For 16 crystals of three elements, the table gives the Poisson's ratio and Young's modulus as calculated with MACE-MPA-0+D3(BJ) in MACE. The column of mean atomic mass is derived from the formula rather than calculated.

```
crystal            Poisson's ratio  Young's modulus (GPa)  mean atomic mass (u)
MgSn3O4 (Pmm2)                0.36                     40                  55.6
Bi4Sb2Te9 (C2/m)              0.30                     47                 148.5
Hf2PtS6 (C2/m)                0.29                     53                  82.7
Ga4Se3S (P3m1)                0.25                     55                  68.5
Sn3Se2S4 (Cm)                 0.25                     56                  71.4
Hf2TeSe3 (P2_1/m)             0.16                     57                 120.2
ZrHf4Se10 (C2/m)              0.18                     59                 106.3
AlGa5As6 (C222)               0.29                     94                  68.8
MoSeS (P-3m1)                 0.27                     94                  69.0
Hf3TiO8 (P-43m)               0.42                    107                  59.3
GdGaO3 (R3c)                  0.36                    117                  55.0
Sc3AlO6 (Cm)                  0.33                    143                  25.8
Mg3SeO6 (R-3)                 0.27                    195                  24.8
ScTiO3 (Pmn2_1)               0.28                    249                  28.2
GaAlN2 (Pmn2_1)               0.25                    270                  31.2
GeSiC2 (P-4m2)                0.23                    323                  31.2
```

As a tendency, crystals whose mean atomic mass is higher have a lower Young's modulus. An exception is ZrHf4Se10: its mean atomic mass is higher than that of MgSn3O4 (106.3 u against 55.6 u), yet its Young's modulus is higher (59 GPa against 40 GPa). At the extremes of Young's modulus stand GeSiC2 with 323 GPa and MgSn3O4 with 40 GPa.